Computed density, refractive index at 589 nm, refractive index at 193 nm and onset of strong absorption of crystals of space group R-3

This memo reports density, refractive index at 589 nm, refractive index at 193 nm and onset of strong absorption for 6 crystals of space group R-3. All values come from PBEsol calculations in VASP.

| crystal | density (g/cm³) | refractive index at 589 nm | refractive index at 193 nm | onset of absorption above 10 per μm (eV) |
|---|---|---|---|---|
| ZnGeO3 | 6.215 | 2.193 | 2.28 | 4.01 |
| MgSiO3 | 3.773 | 1.806 | 2.11 | 6.90 |
| LiVO3 | 3.659 | 2.982 | 2.71 | 2.82 |
| La2ScAlO6 | 6.218 | 2.332 | 2.55 | 4.70 |
| Mn3WO6 | 6.379 | 1.881 | 2.06 | 0.96 |
| Ba2TaBiO6 | 8.058 | 2.610 | 1.80 | 3.16 |

- At 8.058 g/cm³, the density of Ba2TaBiO6 is the highest in the set. LiVO3 has the lowest, 3.659 g/cm³.
- The density and the refractive index at 193 nm mostly move in opposite directions across the table.
- La2ScAlO6 and MgSiO3 go the other way. La2ScAlO6 has the higher density, 6.218 g/cm³ against 3.773 g/cm³, and still its refractive index at 193 nm is higher, 2.55 against 2.11.